## Computed maximum atomic spin moment, maximum gap near the Fermi level and substitution energy in point defects in crystals that contain zinc

All maximum atomic spin moment, maximum gap near the Fermi level and substitution energy values in the following table come from r2SCAN+D4 calculations in the unnamed plane-wave code. The table covers 6 point defects in crystals that contain zinc.

```
crystal,crystal structure,defect,max. spin moment of an atom (μB),max. gap near the Fermi level (eV),substitution energy (eV)
ZnO,rock salt,"P-doped, cell of 54 atoms",0.26,0.73,6.17
MgZn3O4,P3m1,"N-doped, cell of 32 atoms",0.42,1.06,5.03
ZnCN2,I-42d,"Ga-doped, cell of 48 atoms",0.19,2.15,1.74
ZnSe2O5,Pbcn,"N-doped, cell of 32 atoms",0.47,2.71,4.04
ZnSiN2,Pna2_1,"Cu-doped, cell of 32 atoms",0.56,2.87,2.31
Zn2AsHO5,P-1,"Si-doped, cell of 36 atoms",0.20,3.11,-2.45
```

Of all entries, P-doped ZnO has the highest substitution energy, at 6.17 eV, and Si-doped Zn2AsHO5 the lowest, at -2.45 eV. As a rule, where the maximum gap near the Fermi level is larger, the substitution energy is lower. Not every pair fits. The substitution energy of N-doped ZnSe2O5 is higher than that of Ga-doped ZnCN2 (4.04 eV against 1.74 eV), although the maximum gap near the Fermi level of N-doped ZnSe2O5 is larger (2.71 eV against 2.15 eV). Each defect is neutral, and its energy counts atoms as exchanged with the pure elements.